The formation energy and mean nearest-neighbour distance of crystals of space group R3m that contain nitrogen

The entries of the following table give the formation energy and mean nearest-neighbour distance of 7 crystals of space group R3m that contain nitrogen, as computed with vdW-DF-C09 in SIESTA. It should be kept in mind that such calculations say nothing about whether each of these crystals can be made. Some are known only on paper.

```
crystal     formation energy (eV/atom)  mean nearest-neighbour distance (Å)
ZnSiN2                          -0.808                               1.7885
MgSiN2                          -1.129                               1.7977
CdSiN2                          -0.397                               1.8444
SiGe4SnN8                       -0.299                               1.9226
Ga2In2AsN3                      -0.226                               2.0817
GaIn3As2N2                      -0.017                               2.2776
GaIn4As3N2                      -0.057                               2.3142
```

The mean nearest-neighbour distance ranges from 1.7885 Å for ZnSiN2 to 2.3142 Å for GaIn4As3N2. In these crystals, a higher formation energy generally goes along with a larger mean nearest-neighbour distance. A counterexample is provided by ZnSiN2, whose formation energy of -0.808 eV/atom is higher than the -1.129 eV/atom of MgSiN2, while its mean nearest-neighbour distance of 1.7885 Å is smaller than that of MgSiN2, which is 1.7977 Å.